The table lists the mean nearest-neighbour distance and shear modulus of 12 crystals that contain zirconium, calculated with SevenNet-l3i5 in SevenNet. The mean atomic mass follows directly from the formula and was not calculated.

\begin{tabular}{lrrrr}
\hline
crystal & structure & mean nearest-neighbour distance (Å) & shear modulus (GPa) & mean atomic mass (u) \\
\hline
Zr2Ta2ReW & C2/m & 2.86 & 48 & 152.40 \\
Zr3Cu2Pd2Si2 & Amm2 & 2.56 & 44 & 74.42 \\
ZrHfC2 & P4/mmm & 2.34 & 161 & 73.43 \\
Zr3C & P6\_322 & 2.31 & 37 & 71.42 \\
Ba4ZrHfPb2O12 & I4/mmm & 2.29 & 75 & 71.27 \\
ZrHf2TaSi8 & C222 & 2.63 & 74 & 71.15 \\
Zr3Cu3PdSi2 & P-62m & 2.53 & 49 & 69.66 \\
BaZr2PbO6 & Amm2 & 2.19 & 63 & 62.30 \\
Zr5Al2C3 & R-3m & 2.45 & 73 & 54.61 \\
ZrHf2Ti3H6 & Pm & 1.91 & 21 & 49.82 \\
Sr4ZrO6 & R-3c & 2.30 & 44 & 48.88 \\
ZrGeO4 & Cmmm & 1.96 & 99 & 37.98 \\
\hline
\end{tabular}

No clear link between shear modulus and mean atomic mass is visible here. ZrHfC2 has the highest shear modulus in the table, 161 GPa, and ZrHf2Ti3H6 the lowest, 21 GPa.